## Net spin moment per atom and mean nearest-neighbour distance of crystals that contain mercury

VASP was used with PBE for all entries. The table holds net spin moment per atom and mean nearest-neighbour distance. It covers 9 crystals that contain mercury.

| crystal | structure | net moment per atom (μB) | mean nearest-neighbour distance (Å) |
|---|---|---|---|
| Eu2AlHg | Heusler | 3.470 | 3.328 |
| GdHgPb | P6_3/mmc | 2.391 | 3.165 |
| LiGdHg2 | Heusler | 1.825 | 3.114 |
| LiNdHg2 | Heusler | 0.986 | 3.186 |
| ZnFe6HgC2 | Fm-3m | 0.841 | 2.075 |
| Mn2Al4NiHg | Pmmm | 0.534 | 2.617 |
| MnHg5Te4Se2 | Cm | 0.415 | 2.709 |
| CdFe2Hg | Heusler | 0.000 | 2.790 |
| Ba2MnHgO4 | P4/mmm | 0.000 | 2.306 |

The top value of the mean nearest-neighbour distance belongs to Eu2AlHg: 3.328 Å. The bottom value belongs to ZnFe6HgC2: 2.075 Å. A larger net spin moment per atom mostly goes with a larger mean nearest-neighbour distance. The link is not strict. Not every pair fits. ZnFe6HgC2 has the larger net spin moment per atom, 0.841 μB compared with 0.000 μB for CdFe2Hg. Its mean nearest-neighbour distance, 2.075 Å, is smaller than the 2.790 Å of CdFe2Hg.